## Calculated Fermi velocity and formation energy for crystals of two elements

The table lists the Fermi velocity and formation energy of 11 crystals of two elements. We calculate all values with rVV10 in the unnamed code.

```
crystal,structure,mean Fermi velocity (×10⁵ m/s),formation energy (eV/atom)
ScC,rock salt,5.6,-0.2720
TiSe2,R-3m,3.5,-1.0696
NiO2,fluorite,2.5,-0.4398
SiC,rock salt,5.2,0.6048
YBr,P-3m1,2.0,-1.3794
CrTe2,CdI2 type,5.1,-0.1318
ZrTe2,CdI2 type,4.0,-0.8434
ThNi2,P6/mmm,2.8,-0.4608
Al2Ru,CdI2 type,4.9,-0.2840
ZrSe2,fluorite,2.6,-1.0017
ThCu2,P6/mmm,3.9,-0.2423
```

Crystals with a higher formation energy tend to have a higher Fermi velocity as well. Compared with TiSe2, NiO2 goes against the trend. It has a higher formation energy, -0.4398 eV/atom instead of -1.0696 eV/atom, and still its Fermi velocity of 2.5 ×10⁵ m/s is lower than the 3.5 ×10⁵ m/s of TiSe2. SiC has the highest formation energy in the table (0.6048 eV/atom), and YBr has the lowest formation energy (-1.3794 eV/atom).